Using VASP with PBE, we calculated the density and volume per atom of 9 crystals of space group P4/mmm. Here are the numbers. The mean atomic mass in the table comes straight from the formula, not from the calculations.

```
crystal,mean atomic mass (u),density (g/cm³),volume per atom (Å³)
CdS4,48.1,3.41,23.4
HoAuCl4,84.0,3.71,37.6
NbAl2,49.0,3.80,21.4
AlIn2,85.5,4.65,30.5
Sn5PbS6,82.8,5.42,25.4
InBiSe4,106.6,6.99,25.3
TiPbO4,53.2,7.87,11.2
TbOsB,120.0,12.50,15.9
Pt3Te,178.2,16.79,17.6
```

- Crystals with a higher density tend to have a higher mean atomic mass as well, though not in every case.
- The trend does not hold for TiPbO4 and AlIn2. The density is 7.87 g/cm³ for TiPbO4 and 4.65 g/cm³ for AlIn2, while the mean atomic mass is 53.2 u for TiPbO4, which is lower than the 85.5 u of AlIn2.
- Although the atoms in AlIn2 are heavier than those in TiPbO4, AlIn2 is less dense, because each atom occupies more volume: 30.5 Å³ compared with 11.2 Å³.
- For the density, the range runs from 3.41 g/cm³ for CdS4 up to 16.79 g/cm³ for Pt3Te.